Crystals that contain silicon: calculated volume per atom and density

Using UPET 0.3.1 at the PET-OMat-S level, I obtained the volume per atom and density for 11 crystals that contain silicon, as tabulated below. Unlike the other columns, the mean atomic mass requires no calculation and is derived from the formula alone.

```
crystal                mean atomic mass (u)  volume per atom (Å³)  density (g/cm³)
Pt2Si (antifluorite)                    139                 15.70            14.75
HfCoWSi2 (I-4m2)                         95                 15.11            10.49
Zn2Co2Ru2SiGe (P-4m2)                    69                 12.52             9.15
Co3PtSiS2 (R-3m)                         66                 13.37             8.23
ZrHfSi2Ge2 (F222)                        79                 17.33             7.52
Mn3Co3Si2 (P-4m2)                        50                 11.33             7.29
ZrMoSi (Fmmm)                            72                 16.55             7.20
ZnSiSb2 (P3m1)                           84                 28.73             4.87
Ti3Si (Pmmn)                             43                 15.63             4.56
ZrSi4GeN8 (Pm)                           28                 12.03             3.83
MgSiN2 (Ima2)                            20                 12.01             2.78
```

The volume per atom ranges from 11.33 Å³ for Mn3Co3Si2 to 28.73 Å³ for ZnSiSb2. In general, the mean atomic mass is higher where the volume per atom is larger, although the trend is not strict. An exception: ZrMoSi has a larger volume per atom than HfCoWSi2 (16.55 Å³ against 15.11 Å³), yet its mean atomic mass of 72 u is lower than the 95 u of HfCoWSi2. Although the volume per atom of Pt2Si (15.70 Å³) is close to that of Ti3Si (15.63 Å³), their mean atomic masses differ markedly, at 139 u and 43 u. Calculations of this type leave open whether each crystal can be made. Several of them are known only on paper.